## Point defects in crystals that contain nickel and their change in volume per atom, distance to the site's neighbours, substitution energy and density of states near the Fermi level

Here we look at 13 point defects in crystals that contain nickel. For each one, PBEsol calculations in Quantum ESPRESSO 7.5 gave the change in volume per atom, distance to the site's neighbours, substitution energy and density of states near the Fermi level shown in the table.

```
crystal   crystal structure                                                             defect  change in volume (%)  mean distance to neighbours (Å)  substitution energy (eV)  DOS within 0.4 eV of the Fermi level (states/eV per atom)
MgNi2Sb             Heusler                                         Ge-doped, cell of 32 atoms                -1.528                             2.50                      -0.2                                                        0.5
CaNi2           cubic Laves                                         Hf-doped, cell of 24 atoms                -1.414                             2.89                      -0.8                                                        0.8
ZrZnNi4               F-43m                                         Ti-doped, cell of 24 atoms                -1.395                             2.75                       0.7                                                        0.7
ScNi2           cubic Laves                                         Nb-doped, cell of 24 atoms                -0.665                             2.83                       1.2                                                        0.9
ZrAlNi                P-62m                                         Hf-doped, cell of 27 atoms                -0.222                             2.84                       0.0                                                        0.6
AlNi              CsCl type                                         Zn-doped, cell of 32 atoms                -0.181                             2.50                       0.8                                                        0.5
TaNi5                 F-43m                                         Cu-doped, cell of 24 atoms                 0.384                             2.74                       0.1                                                        0.8
LaZnNi                P-62m                                         Cu-doped, cell of 27 atoms                 0.614                             2.56                       0.3                                                        0.7
CoNiB2                 C2/m                                         Cu-doped, cell of 24 atoms                 0.695                             2.18                       1.2                                                        0.4
Ni3Sn              P6_3/mmc                                         Pb-doped, cell of 24 atoms                 0.956                             2.65                       1.3                                                        0.8
NiSi2                  Immm  In-doped, +2% biaxial strain in the (110) plane, cell of 24 atoms                 1.596                             2.47                       0.9                                                        0.3
NiPdSiGe                 Pm                                         Pb-doped, cell of 32 atoms                 2.384                             2.74                       1.3                                                        0.3
CoNiSi4              P4/mmm  In-doped, −1% biaxial strain in the (001) plane, cell of 24 atoms                 2.482                             2.43                       1.9                                                        0.2
```

Compare the substitution energy and change in volume per atom columns: a higher substitution energy tends to go with a larger change in volume per atom. An exception is Nb-doped ScNi2: its substitution energy is higher than that of Cu-doped LaZnNi (1.2 eV against 0.3 eV), yet its change in volume per atom is smaller (-0.665 % against 0.614 %). In-doped CoNiSi4 has the largest change in volume per atom, 2.482 %, and Ge-doped MgNi2Sb the smallest, -1.528 %.